In this section we look at 11 point defects in crystals that contain indium, whose maximum atomic spin moment and maximum gap near the Fermi level were calculated with r2SCAN in the unnamed plane-wave code and are given in the table below. The geometries entering these calculations come from a prior relaxation with PBE.

| crystal | crystal structure | defect | max. spin moment of an atom (μB) | max. gap near the Fermi level (eV) |
|---|---|---|---|---|
| AlInCu2O4 | P-3m1 | In vacancy, cell of 31 atoms | 0.24 | 1.152 |
| AlGaIn2N4 | I-4 | N interstitial, cell of 33 atoms | 0.26 | 0.842 |
| GaInP2 | Pmn2_1 | P vacancy (next to 1 Ga and 3 In), −2.25% biaxial strain in the (001) plane, cell of 31 atoms | 0.10 | 0.348 |
| Y2AlGa2InN6 | P1 | Y vacancy (site 1 of 2), cell of 35 atoms | 0.61 | 1.204 |
| GaInAsP | Cm | P interstitial, cell of 37 atoms | 0.17 | 0.423 |
| YGaIn2O6 | R3 | In vacancy (site 1 of 2), cell of 39 atoms | 0.56 | 1.833 |
| ScInSiGeO7 | P1 | P-doped, cell of 33 atoms | 0.35 | 1.479 |
| Al2Ga3In3N8 | Cm | Hg-doped, cell of 32 atoms | 0.24 | 0.531 |
| AlGaIn4N6 | Cm | N interstitial, cell of 37 atoms | 0.28 | 0.312 |
| Zn2Al3InO8 | Cm | Al vacancy (site 2 of 3), cell of 27 atoms | 0.48 | 2.565 |
| Sc4AlInN6 | C2 | C-doped, cell of 48 atoms | 0.29 | 1.128 |

- On the whole, crystals with a larger maximum atomic spin moment also tend to have a larger maximum gap near the Fermi level, although the trend is not without exceptions.
- The N interstitial in AlGaIn4N6 is one case that doesn't fit. Its maximum atomic spin moment of 0.28 μB is larger than the 0.24 μB of the In vacancy in AlInCu2O4. Its maximum gap near the Fermi level of 0.312 eV is smaller than the 1.152 eV of the In vacancy in AlInCu2O4.
- We see the same kind of departure in the Y vacancy in Y2AlGa2InN6 and the Al vacancy in Zn2Al3InO8. Of the two, the Y vacancy in Y2AlGa2InN6 has the larger maximum atomic spin moment, with 0.61 μB against 0.48 μB for the Al vacancy in Zn2Al3InO8, and yet the maximum gap near the Fermi level of the Y vacancy in Y2AlGa2InN6, 1.204 eV, is smaller than that of the Al vacancy in Zn2Al3InO8, 2.565 eV.
- In the table, the Al vacancy in Zn2Al3InO8 has the largest maximum gap near the Fermi level and the N interstitial in AlGaIn4N6 the smallest, with values of 2.565 eV and 0.312 eV respectively.
- If we separate out the 4 crystals that contain oxygen, their mean maximum gap near the Fermi level comes to 1.757 eV, compared with 0.684 eV for the others.